The table below lists the defect formation energy, maximum shift of a host atom and outward shift of the neighbours of 14 point defects in crystals that contain indium, calculated with PET-MAD-S 1.6 in UPET.

| crystal | crystal structure | defect | defect formation energy (eV) | max. shift of a host atom (Å) | mean outward shift of neighbours (Å) |
|---|---|---|---|---|---|
| Al3Ga2In2P7 | I-4m2 | Al-on-Ga antisite, cell of 28 atoms | -0.435 | 0.005 | 0.0 |
| Al2GaInSb4 | I-42m | Ga-on-Al antisite, cell of 32 atoms | 0.070 | 0.012 | 0.0 |
| Mg5In | P-62m | Mg vacancy (next to 2 In and 10 Mg), cell of 35 atoms | 0.769 | 0.089 | 0.0 |
| GaInSbAs | R3m | As-on-Sb antisite, cell of 28 atoms | -0.497 | 0.138 | -0.1 |
| YSc2In2N5 | R3m | N vacancy (next to 3 In and 3 Sc), cell of 29 atoms | 2.416 | 0.144 | 0.0 |
| Al5InAs6 | P-3m1 | As vacancy (site 3 of 3), cell of 35 atoms | 1.632 | 0.184 | 0.2 |
| AlGaIn2N4 | I-4 | Al-on-In antisite (site 1 of 2), cell of 32 atoms | -2.537 | 0.196 | -0.2 |
| In2AsP | P-4m2 | In-on-P antisite, cell of 32 atoms | 2.421 | 0.202 | 0.2 |
| GaInAs2 | Amm2 | Ga vacancy (site 2 of 2), cell of 31 atoms | 3.633 | 0.233 | -0.2 |
| Ga5InAs6 | P31m | Ga vacancy (site 2 of 2), cell of 35 atoms | 3.505 | 0.240 | -0.2 |
| GaIn4As5 | R3m | As vacancy (site 4 of 5), cell of 29 atoms | 2.614 | 0.437 | -0.3 |
| Ga4In3As2P5 | Cm | P vacancy (site 3 of 5), cell of 27 atoms | 2.557 | 0.508 | -0.1 |
| In5Sb2P3 | R3m | P vacancy (site 3 of 3), cell of 29 atoms | 2.727 | 0.527 | -0.2 |
| Al3InPN3 | Cm | N vacancy (site 2 of 3), cell of 23 atoms | 3.042 | 1.181 | 0.1 |

Of all the crystals in the table, the Ga vacancy in GaInAs2 has the highest defect formation energy (3.633 eV) and the Al-on-In antisite in AlGaIn2N4 has the lowest defect formation energy (-2.537 eV). In this set, a larger maximum shift of a host atom generally comes with a higher defect formation energy, although the relation is not strict. The rule does not hold for every pair. Although the Al-on-In antisite in AlGaIn2N4 has the larger maximum shift of a host atom (0.196 Å, compared with 0.089 Å for the Mg vacancy in Mg5In), its defect formation energy of -2.537 eV is lower than the 0.769 eV of the Mg vacancy in Mg5In. For the other crystals the mean defect formation energy is 2.238 eV, whereas the 5 crystals that contain aluminium average 0.354 eV.

We treat the defects as neutral, with energies for atoms exchanged with the pure elements.